Substitution energy and density of states near the Fermi level of point defects in crystals that contain selenium: calculated values

This exercise uses calculated data for 11 point defects in crystals that contain selenium. The table gives substitution energy and density of states near the Fermi level, obtained with PBE+D3(BJ) in GPAW 26.7.0.

| crystal | crystal structure | defect | substitution energy (eV) | DOS within 0.4 eV of the Fermi level (states/eV per atom) |
|---|---|---|---|---|
| ZrSnSe4 | P2/m | I-doped, cell of 24 atoms | −0.69 | 0.207 |
| Pt3Se4S2 | P-3m1 | Sn-doped, cell of 36 atoms | 0.04 | 0.215 |
| NbMo3Se4S4 | P3m1 | I-doped, cell of 36 atoms | 0.86 | 0.275 |
| ZrHfTe3Se | P3m1 | Br-doped, cell of 36 atoms | −0.87 | 0.301 |
| MoSnSe4 | P-6m2 | As-doped, cell of 24 atoms | 0.92 | 0.305 |
| Re2SeS3 | Pm | Cl-doped, cell of 24 atoms | 0.59 | 0.332 |
| HfTiTe2Se2 | P2/m | Br-doped, cell of 24 atoms | −0.33 | 0.355 |
| NbWSeS3 | P3m1 | Zr-doped, cell of 24 atoms | −0.27 | 0.367 |
| TaMoSe4 | P-6m2 | P-doped, cell of 24 atoms | 1.35 | 0.373 |
| NbMoSe4 | P-6m2 | Te-doped, cell of 24 atoms | 0.78 | 0.402 |
| HfTaSe4 | P-6m2 | Br-doped, cell of 24 atoms | −0.71 | 0.546 |

Now we compare the density of states near the Fermi level with the substitution energy. In this table, no clear relation between them can be seen. The density of states near the Fermi level ranges from 0.207 states/eV per atom for I-doped ZrSnSe4 to 0.546 states/eV per atom for Br-doped HfTaSe4. So Br-doped HfTaSe4 has the highest value, and I-doped ZrSnSe4 has the lowest.